This table collects calculated Fermi velocity and net spin moment per atom for 8 crystals of space group Pmmm, obtained with r2SCAN in VASP 6.6.1.

| crystal | mean Fermi velocity (×10⁵ m/s) | net moment per atom (μB) |
|---|---|---|
| CoPdPtW | 2.783 | 0.5 |
| Co2NiPt | 3.554 | 1.2 |
| AlCoNiIr | 3.787 | 0.6 |
| AlFeRe2 | 4.195 | 0.5 |
| CoPdPtRu | 4.228 | 1.3 |
| MnCoPdPt | 4.407 | 1.7 |
| Fe2NiPt | 4.418 | 1.8 |
| FeCoPdPt | 5.228 | 1.5 |

In general, the net spin moment per atom is larger where the Fermi velocity is higher. Compared with Co2NiPt, AlFeRe2 goes against the tendency. Its Fermi velocity is higher (4.195 ×10⁵ m/s against 3.554 ×10⁵ m/s), but its net spin moment per atom is smaller (0.5 μB against 1.2 μB). Although AlFeRe2 and CoPdPtRu are close in Fermi velocity (4.195 ×10⁵ m/s against 4.228 ×10⁵ m/s), their net spin moments per atom are 0.5 μB and 1.3 μB.